Table lists 11 crystals that contain cobalt with density of states near the Fermi level and maximum atomic spin moment, calculated with PBEsol in CP2K 2026.2. Mean atomic mass: taken from the formula, not computed.

| crystal | DOS within 0.2 eV of the Fermi level (states/eV per atom) | max. spin moment of an atom (μB) | mean atomic mass (u) |
|---|---|---|---|
| Fe6CoNi (P4/mmm) | 0.727 | 2.676 | 57 |
| CoPt (CsCl type) | 1.601 | 2.053 | 127 |
| Al2CoPt (P4/mmm) | 0.320 | 0.773 | 77 |
| Co2CuAg3Sn2 (Amm2) | 0.717 | 1.417 | 93 |
| ZnCoPb2S4 (P4/mmm) | 0.570 | 1.742 | 83 |
| Co5Si3Ge2 (P2/m) | 0.557 | 0.558 | 52 |
| LaCoSi (P4/nmm) | 0.483 | 0.369 | 75 |
| MnCoSb (half-Heusler) | 0.588 | 3.557 | 79 |
| CoPt2 (I4/mmm) | 0.898 | 2.012 | 150 |
| Co3RuSi3Ge (R3) | 0.546 | 0.311 | 54 |
| TiCo (CsCl type) | 0.879 | 0.946 | 53 |

In most rows a higher density of states near the Fermi level goes with a larger maximum atomic spin moment. Counterexample: density of states near the Fermi level of CoPt2 is higher than that of MnCoSb (0.898 states/eV per atom, 0.588 states/eV per atom), yet the maximum atomic spin moment of CoPt2 is smaller (2.012 μB, 3.557 μB). Mean maximum atomic spin moment: 0.413 μB for the 3 crystals that contain silicon, 1.897 μB for the others. The largest maximum atomic spin moment belongs to MnCoSb (3.557 μB) and the smallest to Co3RuSi3Ge (0.311 μB).